Calculated values of the elastic constant C12 and lattice parameter a for 7 crystals with the fcc structure are collected in the table. The calculations used PBEsol in VASP 6.6.1.

| crystal | C12 (GPa) | a (Å) |
|---|---|---|
| Cs | 1.90 | 7.58 |
| Er | 21.53 | 4.95 |
| Y | 31.52 | 4.97 |
| Lu | 33.44 | 4.79 |
| Sc | 44.00 | 4.55 |
| Zn | 65.33 | 3.84 |
| Ni | 183.59 | 3.46 |

The lattice parameter a ranges from 3.46 Å for Ni to 7.58 Å for Cs. A higher elastic constant C12 mostly goes with a smaller lattice parameter a in this table. The tendency does not hold for Y and Er: Y has the higher elastic constant C12, 31.52 GPa against 21.53 GPa, but a larger lattice parameter a, 4.97 Å against 4.95 Å.